This table holds calculated Fermi velocity and mean nearest-neighbour distance for 10 elemental crystals. The method is LDA, the program GPAW 26.7.0.

```
crystal  structure  mean Fermi velocity (×10⁵ m/s)  mean nearest-neighbour distance (Å)
Sb             fcc                            14.1                                3.305
Sc            R-3m                             2.2                                3.121
Sn           Pm-3m                            13.5                                2.999
Hf          P6/mmm                             3.8                                2.881
Ag        P6_3/mmc                            13.6                                2.827
As           Pm-3m                            16.9                                2.676
Ru             bcc                             3.9                                2.595
Zn          P6/mmm                            12.3                                2.515
Mo          P6/mmm                             4.3                                2.513
Si        I4_1/amd                            12.8                                2.471
```

The Fermi velocity does not follow the mean nearest-neighbour distance in any clear way here. The mean nearest-neighbour distance is largest for Sb and smallest for Si, at 3.305 Å and 2.471 Å.